**Surface energy and mean nearest-neighbour distance of films with (10-11) faces**

This table holds calculated surface energy and mean nearest-neighbour distance for 12 films with (10-11) faces. The method is PET-OMat-S, the program UPET.

| crystal | crystal structure | film | surface energy (J/m²) | mean nearest-neighbour distance (Å) |
|---|---|---|---|---|
| Bi(10-11) | R-3m | 7.5 Å | 0.25 | 3.113 |
| AgAu4(10-11) | R-3m | 7.6 Å | 0.80 | 2.849 |
| AgAu(10-11) | R-3m | 5.0 Å | 0.78 | 2.810 |
| SrCd2As2(10-11) | P-3m1 | 10.2 Å | 0.35 | 2.800 |
| Ir3W(10-11) | P6_3/mmc | 9.7 Å | 3.12 | 2.660 |
| Al3Ni2(10-11) | R-3m | 9.5 Å | 1.36 | 2.408 |
| TiCo6Ge6(10-11) | P6/mmm | 7.6 Å | 1.45 | 2.405 |
| Ni2Cu3(10-11) | R-3m | 4.4 Å | 2.01 | 2.373 |
| Mo2N(10-11) | R-3m | 7.3 Å | 2.07 | 2.084 |
| Ta2NbC3(10-11) | P-62m | 5.0 Å | 2.22 | 2.071 |
| HfB2(10-11) | P6/mmm | 14.9 Å | 2.73 | 2.018 |
| NbB2(10-11) | P6/mmm | 12.5 Å | 1.88 | 1.981 |

Mean nearest-neighbour distance and surface energy tend to move in opposite directions, a larger mean nearest-neighbour distance mostly paired with a lower surface energy. Ir3W(10-11) and NbB2(10-11) run against this: Ir3W(10-11) has the larger mean nearest-neighbour distance (2.660 Å against 1.981 Å), yet its surface energy is higher (3.12 J/m² against 1.88 J/m²). The largest mean nearest-neighbour distance in the table belongs to Bi(10-11), 3.113 Å, the smallest to NbB2(10-11), 1.981 Å.